Crystals that contain mercury, calculated mean nearest-neighbour distance and density

For 12 crystals that contain mercury, the mean nearest-neighbour distance and density below were calculated with PET-MAD-S 1.6 using UPET. Unlike the other columns, the mean atomic mass comes from the formula alone.

```
crystal	structure	mean nearest-neighbour distance (Å)	mean atomic mass (u)	density (g/cm³)
CsHgBr3	P6_3/mmc	3.0465	115	5.27
HgPbTeS	P4/mmm	2.9531	142	8.34
Hg2TeS	Pmmn	2.7816	140	9.34
CdHgTeSe	Pmm2	2.7254	130	6.68
LiCuHgPbTe4	I-4	2.6669	124	6.31
Hg3PbS4	P-43m	2.6133	117	6.88
Hg2SeS	Cm	2.6004	128	7.61
Mg5HgTe3S3	P3m1	2.5827	67	3.90
ZnHgSe2	R3m	2.5118	106	6.75
Zn2CdHg2S5	Imm2	2.4157	80	5.78
ZnHgF4	Cmmm	2.0641	57	6.74
HgSiN2	P3m1	1.8493	64	8.68
```

CsHgBr3 has the largest mean nearest-neighbour distance in the table (3.0465 Å), HgSiN2 the smallest mean nearest-neighbour distance (1.8493 Å). Mean atomic mass and mean nearest-neighbour distance tend to rise together: a higher mean atomic mass mostly means a larger mean nearest-neighbour distance. The tendency fails for CdHgTeSe compared with CsHgBr3: mean atomic mass 130 u against 115 u, yet mean nearest-neighbour distance 2.7254 Å against 3.0465 Å, so its mean nearest-neighbour distance is smaller despite its higher mean atomic mass.

Calculations of this kind do not show whether all of these crystals can be made. Some exist only on paper.